Calculations with AM05 in VASP give the maximum atomic spin moment and maximum gap near the Fermi level of 8 point defects in crystals that contain lithium, collected in the table. Before the calculations, each crystal structure was relaxed with r2SCAN.

| crystal | crystal structure | defect | max. spin moment of an atom (μB) | max. gap near the Fermi level (eV) |
|---|---|---|---|---|
| Li3PS4 | I-42m | Li vacancy (site 2 of 2), cell of 31 atoms | 0.07 | 2.841 |
| Li2NiO2 | Immm | Li vacancy, cell of 44 atoms | 0.10 | 0.446 |
| LiNbO3 | R3c | Pb-doped, cell of 40 atoms | 0.14 | 2.542 |
| Li5NCl2 | R-3m | C-doped, cell of 32 atoms | 0.33 | 1.235 |
| Li3BrCl2 | Immm | S-doped, cell of 30 atoms | 0.43 | 4.492 |
| Li3ClO | Pm-3m | N-doped, cell of 40 atoms | 0.53 | 3.783 |
| KLi4NbO5 | P-1 | Li-on-Nb antisite, cell of 44 atoms | 0.70 | 3.153 |
| Li6PBrO5 | F-43m | P vacancy, cell of 51 atoms | 0.99 | 4.092 |

A larger maximum atomic spin moment mostly goes with a larger maximum gap near the Fermi level. Compared with the Li vacancy in Li3PS4, C-doped Li5NCl2 has a larger maximum atomic spin moment, 0.33 μB against 0.07 μB, and nevertheless a smaller maximum gap near the Fermi level, 1.235 eV against 2.841 eV. The Li-on-Nb antisite in KLi4NbO5 and S-doped Li3BrCl2 break the trend as well: the maximum atomic spin moment of the Li-on-Nb antisite in KLi4NbO5 is larger (0.70 μB against 0.43 μB), while its maximum gap near the Fermi level is smaller (3.153 eV against 4.492 eV). The largest maximum atomic spin moment belongs to the P vacancy in Li6PBrO5 (0.99 μB), the smallest to the Li vacancy in Li3PS4 (0.07 μB).